A table of gap between filled and empty levels, maximum shift of a host atom, defect formation energy and outward shift of the neighbours for point defects in crystals that contain nitrogen

Here we look at 8 point defects in crystals that contain nitrogen. For each one, the table gives the gap between filled and empty levels, maximum shift of a host atom, defect formation energy and outward shift of the neighbours, calculated with r2SCAN+D4 using the unnamed code.

```
crystal	crystal structure	defect	gap between filled and empty levels (eV)	max. shift of a host atom (Å)	defect formation energy (eV)	mean outward shift of neighbours (Å)
Ga5InN6	P3m1	N vacancy (site 2 of 6), cell of 47 atoms	0.000	0.2	1.69	-0.063
AlGa6P4N3	R3m	N-on-P antisite (site 2 of 4), cell of 56 atoms	0.000	0.4	-0.14	-0.268
In4PN3	P-43m	P vacancy, cell of 31 atoms	0.000	0.2	1.34	-0.231
AlGa3In2N6	P3m1	In vacancy (site 1 of 2), cell of 35 atoms	0.236	0.2	5.99	0.027
Al4PN3	P-43m	N-on-P antisite, cell of 64 atoms	0.388	0.3	-3.63	-0.271
GaInN2	R3m	In vacancy, cell of 27 atoms	0.662	0.2	6.20	0.044
Ga4P3N	P-4m2	P-on-N antisite, cell of 32 atoms	0.986	0.3	-0.69	0.261
NaLiAsPN4	I-4	P-on-Li antisite, cell of 32 atoms	1.956	0.4	5.75	0.109
```

The outward shift of the neighbours spans a range from −0.271 Å for the N-on-P antisite in Al4PN3 up to 0.261 Å for the P-on-N antisite in Ga4P3N. These are the smallest and largest values in the table. In this table, a larger outward shift of the neighbours mostly comes with a larger gap between filled and empty levels. We should read this as a tendency, since not every pair of crystals follows it. The N vacancy in Ga5InN6 does not follow this pattern. Its outward shift of the neighbours of −0.063 Å is larger than the −0.271 Å of the N-on-P antisite in Al4PN3, yet its gap between filled and empty levels, 0.000 eV, is smaller than that of the N-on-P antisite in Al4PN3 (0.388 eV). It helps to compare groups. Among the 3 crystals that contain aluminium, the outward shift of the neighbours averages −0.171 Å, whereas the remaining crystals average 0.024 Å. The defects here are neutral, and their energies are given for atoms exchanged with the pure elements.